Calculated defect formation energy and maximum gap near the Fermi level of point defects in crystals that contain selenium

The table below lists the defect formation energy and maximum gap near the Fermi level of 12 point defects in crystals that contain selenium. All values were calculated with r2SCAN in the unnamed code.

```
crystal	crystal structure	defect	defect formation energy (eV)	max. gap near the Fermi level (eV)
SnPb3Se4	Pmn2_1	Se vacancy (site 3 of 3), cell of 31 atoms	2.38	0.4
Mg2SnPbSe4	Pmm2	Sn-on-Mg antisite (site 1 of 2), cell of 32 atoms	2.08	0.6
Zr2Sn2SeS7	Cm	S vacancy (site 3 of 5), cell of 23 atoms	1.52	0.6
SnPb6Se6S	R3m	Pb vacancy (site 4 of 6), cell of 41 atoms	1.88	0.6
LuTlSe2	R-3m	O interstitial, cell of 29 atoms	-1.04	0.6
In4SeS5	C2	Se-on-S antisite (site 3 of 3), cell of 40 atoms	0.26	0.7
AlGaCu2Se4	I-4	Al vacancy, cell of 39 atoms	3.42	1.1
Cd3SeS2	P3m1	Ne interstitial, cell of 55 atoms	0.81	1.2
TaCu3Se4	P-43m	Cu-on-Ta antisite, cell of 32 atoms	4.30	1.2
ZnCd5Se3S3	P3m1	Li interstitial, cell of 49 atoms	-0.18	1.3
Zn2SeS	R3m	Se vacancy, cell of 27 atoms	3.54	2.6
BaAl2Se2S2	Cccm	Li interstitial, cell of 43 atoms	0.85	3.2
```

A clear link between defect formation energy and maximum gap near the Fermi level is not apparent in this set of crystals. A mean maximum gap near the Fermi level of 0.6 eV is found for the 4 crystals that contain tin, and one of 1.5 eV for all the others. For the Li interstitial in BaAl2Se2S2, the maximum gap near the Fermi level is largest in the table, at 3.2 eV. For the Se vacancy in SnPb3Se4, it is smallest, at 0.4 eV. The defect energies are given for neutral defects, with atoms exchanged with the pure elements.